### C-axis Drude plasma energy and density of crystals of four elements

The following table gives calculated values for the c-axis Drude plasma energy and density of 17 crystals of four elements. All values come from PBEsol calculations performed in the unnamed plane-wave code.

| crystal | structure | c-axis Drude plasma energy (eV) | density (g/cm³) |
|---|---|---|---|
| Zr2VCN2 | P3m1 | 4.14 | 6.95 |
| Zr2Nb2CN | P4mm | 2.42 | 7.39 |
| AlWCN | P3m1 | 3.06 | 8.38 |
| NbMo2CN2 | P3m1 | 3.23 | 8.75 |
| WMoSi3Ge | P4mm | 2.87 | 8.83 |
| TiTaVC2 | R3m | 2.63 | 8.89 |
| TiCuAgRu | P4mm | 3.67 | 9.32 |
| ZrTaVN3 | P-6 | 3.64 | 9.33 |
| TaNbVC3 | I4mm | 3.46 | 9.63 |
| ZrVWC2 | R3m | 4.16 | 9.70 |
| ZrHfCN | P3m1 | 5.61 | 10.17 |
| TaNbMoC3 | I4mm | 3.70 | 10.48 |
| Hf2TiCN2 | P3m1 | 5.45 | 11.18 |
| NbAlPtRu | P4mm | 5.22 | 11.76 |
| HfTaVC2 | R3m | 2.61 | 11.79 |
| TiIrRuGe | P4mm | 2.35 | 12.11 |
| Ta2NbCN2 | P-6m2 | 2.10 | 12.64 |

The values of the density and the c-axis Drude plasma energy vary independently of each other in this table, as far as can be seen. The c-axis Drude plasma energy is highest for ZrHfCN, with 5.61 eV, and lowest for Ta2NbCN2, with 2.10 eV.